**Overview of defect formation energy and outward shift of the neighbours in point defects in crystals that contain oxygen**

Below are the defect formation energy and outward shift of the neighbours of 8 point defects in crystals that contain oxygen. All values come from SevenNet-l3i5 calculations run in SevenNet.

| crystal | crystal structure | defect | defect formation energy (eV) | mean outward shift of neighbours (Å) |
|---|---|---|---|---|
| MgZn2O3 | I-4m2 | O vacancy (next to 4 Zn), −2.4% biaxial strain in the (001) plane, cell of 29 atoms | 3.824 | -0.2 |
| IrO2 | – | Ir vacancy, sheet, cell of 35 atoms | -1.148 | 0.4 |
| Ag2O | CdI2 type | O vacancy, cell of 26 atoms | -0.903 | -0.1 |
| Mg2Zn3O5 | R3m | Zn vacancy (site 3 of 3), cell of 29 atoms | 5.324 | 0.3 |
| AlInO3 | R3c | Al vacancy, cell of 39 atoms | 11.130 | 0.2 |
| ZrHf2TiO8 | Cmmm | Zr-on-Hf antisite, cell of 24 atoms | 0.755 | 0.0 |
| MgO | wurtzite | Mg vacancy, cell of 47 atoms | 3.054 | 0.3 |
| Zr2HfTiO8 | I-42m | Zr vacancy, cell of 23 atoms | 15.473 | 0.3 |

Sorting by outward shift of the neighbours does not produce any recognizable order in the defect formation energy. Defect energies are given for neutral defects, with atoms exchanged with the pure elements.